For 8 crystals of space group Fm-3m, the table gives the band gaps. The values come from calculations with evGW@r2SCAN, carried out in VASP. The calculations start from structures relaxed with another method, r2SCAN. The mean atomic mass in the table comes from the chemical formula, not from the calculations.

| crystal | mean atomic mass (u) | band gap (eV) |
|---|---|---|
| Li3As | 23.9 | 2.08 |
| Ca2ScTaO6 | 40.2 | 6.13 |
| Ba2TaAlO6 | 57.9 | 6.10 |
| Ba2ScTaO6 | 59.7 | 5.68 |
| Ba2HfTiO6 | 59.7 | 4.71 |
| Ba2TaFeO6 | 60.7 | 3.82 |
| Ba2TaGaO6 | 62.1 | 6.40 |
| Ba2TaBiO6 | 76.1 | 4.37 |

Of all crystals in the table, Ba2TaGaO6 has the largest band gap, at 6.40 eV. The smallest band gap belongs to Li3As, at 2.08 eV. Sorting the crystals by mean atomic mass leaves their band gaps without a recognizable pattern. Ba2ScTaO6 and Ba2TaFeO6 match closely in mean atomic mass, at 59.7 u and 60.7 u respectively. Their band gaps, 5.68 eV and 3.82 eV, do not.